Maximum shift of a host atom, density of states near the Fermi level and outward shift of the neighbours across a set of point defects in crystals that contain aluminium

This table collects calculated values for 9 point defects in crystals that contain aluminium. The properties shown are maximum shift of a host atom, density of states near the Fermi level and outward shift of the neighbours, and every value comes from PBEsol calculations in VASP 6.6.1.

```
crystal    crystal structure                                                 defect  max. shift of a host atom (Å)  DOS within 0.4 eV of the Fermi level (states/eV per atom)  mean outward shift of neighbours (Å)
Al3Ni                   Pmmm  Al vacancy (next to 10 Al and 2 Ni), cell of 31 atoms                          0.133                                                      0.397                                −0.050
Al3NiCuPt             I4/mmm      Pt-on-Ni antisite (site 2 of 2), cell of 24 atoms                          0.130                                                      0.267                                 0.078
Al4CuRu               P4/mmm                    Ru-on-Cu antisite, cell of 24 atoms                          0.112                                                      0.342                                −0.001
Ti4Nb3Al9             P4/mmm      Al-on-Ti antisite (site 2 of 3), cell of 32 atoms                          0.089                                                      0.613                                −0.010
MgAl2            cubic Laves                           Mg vacancy, cell of 47 atoms                          0.073                                                      0.436                                −0.018
HfAl3                 I4/mmm                    Al-on-Hf antisite, cell of 32 atoms                          0.064                                                      0.314                                −0.017
Al2Cu              CdI2 type                    Cu-on-Al antisite, cell of 27 atoms                          0.049                                                      0.290                                −0.037
Al5CuWMo              P4/mmm                     W-on-Mo antisite, cell of 32 atoms                          0.006                                                      0.183                                 0.000
TiAl                  P4/mmm                           Al vacancy, cell of 31 atoms                          0.006                                                      0.925                                 0.003
```

Among these crystals, the density of states near the Fermi level is highest for the Al vacancy in TiAl, where it reaches 0.925 states/eV per atom. It is lowest for the W-on-Mo antisite in Al5CuWMo, at 0.183 states/eV per atom. Sorting the crystals by outward shift of the neighbours does not bring any order into the density of states near the Fermi level. In this table, the two properties are not clearly related. The 4 crystals that contain copper have a mean density of states near the Fermi level of 0.271 states/eV per atom, while the rest have a mean of 0.537 states/eV per atom.